## Crystals that contain cobalt: density of states near the Fermi level and maximum atomic spin moment

The values in this table are calculated density of states near the Fermi level and maximum atomic spin moment for 15 crystals that contain cobalt, obtained with r2SCAN as implemented in the unnamed plane-wave code. Structures used here come from an earlier relaxation with PBEsol.

| crystal | structure | DOS within 0.2 eV of the Fermi level (states/eV per atom) | max. spin moment of an atom (μB) |
|---|---|---|---|
| In2Co3O2 | R-3m | 0.6 | 0.3 |
| Co2Ni2SiGe | P-6m2 | 0.5 | 1.3 |
| Co6SiGe2 | P-6 | 0.8 | 1.4 |
| Al2Co3Cu3 | R-3m | 0.7 | 1.7 |
| CoCu3 | C2/c | 0.5 | 1.9 |
| ScMnCo | Imma | 0.8 | 1.9 |
| Co2Ni2Cu | R-3m | 0.9 | 1.9 |
| CoRu | Pm | 1.2 | 2.0 |
| ZnCoPb2O4 | P4/mmm | 0.3 | 2.2 |
| AlCo2 | P-3m1 | 0.6 | 2.2 |
| FeCo | P2_1/m | 0.6 | 2.8 |
| Fe2CoNi2 | R-3m | 0.8 | 2.8 |
| FeCo2Ni3 | P4mm | 0.8 | 2.9 |
| FeCo3Ni3Ge | P4mm | 0.7 | 3.0 |
| FeCoPt2 | P4/mmm | 0.6 | 3.2 |

The maximum atomic spin moment is largest for FeCoPt2 (3.2 μB) and smallest for In2Co3O2 (0.3 μB). Here the maximum atomic spin moment shows no consistent relation to the density of states near the Fermi level. The 5 crystals that contain iron have a mean maximum atomic spin moment of 2.9 μB, the others one of 1.7 μB.

Calculations of this kind do not show whether all of these crystals can be made. Some exist only on paper.